### Point defects in crystals that contain sodium: maximum atomic spin moment, defect formation energy and maximum shift of a host atom

The maximum atomic spin moment, defect formation energy and maximum shift of a host atom given here for 12 point defects in crystals that contain sodium are calculated values (PBEsol, the unnamed code).

```
crystal     crystal structure                                      defect  max. spin moment of an atom (μB)  defect formation energy (eV)  max. shift of a host atom (Å)
Na2Cu2TeO6               C2/m         Na-on-Cu antisite, cell of 33 atoms                               0.5                          -1.6                           0.30
NaNiO2                   C2/m            H interstitial, cell of 37 atoms                               0.8                           0.1                           0.30
Na2NiO2                  Immm         Na-on-Ni antisite, cell of 35 atoms                               0.2                           0.4                           0.29
NaMnP                  P4/nmm         Mn-on-Na antisite, cell of 24 atoms                               2.9                           0.6                           0.22
NaCoO2                   R-3m                Na vacancy, cell of 27 atoms                               0.1                           1.5                           0.10
NaFe4Sb12                Im-3                Sb vacancy, cell of 33 atoms                               1.0                           2.4                           0.32
Na7Al3O8                  P-1  Na vacancy (site 7 of 7), cell of 35 atoms                               0.1                           3.4                           0.28
Na4CuPdF8                 P-1   F vacancy (site 3 of 4), cell of 27 atoms                               0.7                           3.6                           0.76
Na3LiAl4O8                 C2  Na vacancy (site 2 of 2), cell of 31 atoms                               0.1                           4.2                           0.25
Na2MoO4                spinel                Na vacancy, cell of 27 atoms                               0.1                           5.0                           0.14
ThNa2F6                 P-62m                Na vacancy, cell of 26 atoms                               0.1                           6.5                           0.55
NaMgF3                   Pnma   F vacancy (4-fold site), cell of 39 atoms                               0.0                           6.7                           0.07
```

The maximum atomic spin moment ranges from 0.0 μB for the F vacancy in NaMgF3 to 2.9 μB for the Mn-on-Na antisite in NaMnP. With some exceptions, the crystals with a larger maximum atomic spin moment are those with a lower defect formation energy.

One deviation concerns the Mn-on-Na antisite in NaMnP and the Na-on-Cu antisite in Na2Cu2TeO6: with 2.9 μB against 0.5 μB, the Mn-on-Na antisite in NaMnP has the larger maximum atomic spin moment, yet its defect formation energy, 0.6 eV, is higher than the -1.6 eV of the Na-on-Cu antisite in Na2Cu2TeO6. Likewise, the maximum atomic spin moment of the Sb vacancy in NaFe4Sb12 (1.0 μB) is larger than that of the Na-on-Ni antisite in Na2NiO2 (0.2 μB), while the defect formation energy of the Sb vacancy in NaFe4Sb12 (2.4 eV) is higher than that of the Na-on-Ni antisite in Na2NiO2 (0.4 eV). The defects are treated as neutral. Defect energies are given with respect to exchange of atoms with the pure elements.